For 13 films that contain antimony, band gap and mean nearest-neighbour distance were calculated with LDA using VASP 6.6.1. The results are given below.

| crystal | crystal structure | film | band gap (eV) | mean nearest-neighbour distance (Å) |
|---|---|---|---|---|
| GdSb(001) | – | 9 Å, Gd at the surface | 0.0 | 3.021 |
| GdY2Sb3(001) | – | 9 Å, Y at the surface | 0.0 | 3.006 |
| TaNbSb2(100) | Imm2 | 5.5 Å | 0.0 | 2.778 |
| Sn2Sb3As5(11-20) | – | 10 Å, Sn at the surface | 0.0 | 2.725 |
| ZnCdSb3I(010) | Cc | 10.0 Å | 0.3 | 2.700 |
| LaPd2Sb2(100) | P4/nmm | 9.2 Å | 0.0 | 2.691 |
| Bi2Sb3As5(11-20) | – | 10 Å, Bi at the surface | 0.0 | 2.676 |
| GaInSb2(11-20) | P3m1 | 6.6 Å | 0.4 | 2.663 |
| Sb4Te3S3(010) | C2/m | 6.1 Å | 0.0 | 2.601 |
| AlIn2SbAs2(010) | Imm2 | 6.4 Å | 0.0 | 2.589 |
| CoOsSb4(110) | P2/m | 8.5 Å | 0.0 | 2.474 |
| Ga2SbP(11-20) | – | 8 Å, Sb at the surface | 0.8 | 2.398 |
| In2SbN(110) | – | 9 Å, N at the surface | 0.0 | 2.354 |

The largest mean nearest-neighbour distance in the table belongs to GdSb(001) (3.021 Å), the smallest to In2SbN(110) (2.354 Å). Band gap and mean nearest-neighbour distance show no consistent connection in these data.